Minimum direct gaps of crystals of two elements

For 10 crystals of two elements, the table gives the minimum direct gaps as calculated in GPAW at the HSE06@PBE level. These calculations start from structures relaxed with PBE. The mean atomic mass was obtained from the formula and is not an output of the runs.

```
crystal  structure  minimum direct gap (eV)  mean atomic mass (u)
SiO2      I4_1/amd                    8.560                  20.0
BeH2        P3_121                    7.456                   3.7
BaBr2         Pnma                    5.547                  99.0
KI       rock salt                    4.739                  83.0
Ga2O3         C2/m                    3.675                  37.5
CsO           Immm                    3.292                  74.5
GaP       wurtzite                    2.034                  50.3
Ga2Se3          Cc                    1.813                  75.3
RuTe2         Pnnm                    1.683                 118.8
Tl2Te5        I4/m                    0.617                 149.5
```

Crystals with a larger minimum direct gap mostly have a lower mean atomic mass. BaBr2 and GaP go against this tendency. BaBr2 has the larger minimum direct gap (5.547 eV against 2.034 eV), yet its mean atomic mass is higher: 99.0 u against 50.3 u. Of all entries, SiO2 has the largest minimum direct gap (8.560 eV) and Tl2Te5 the smallest minimum direct gap (0.617 eV).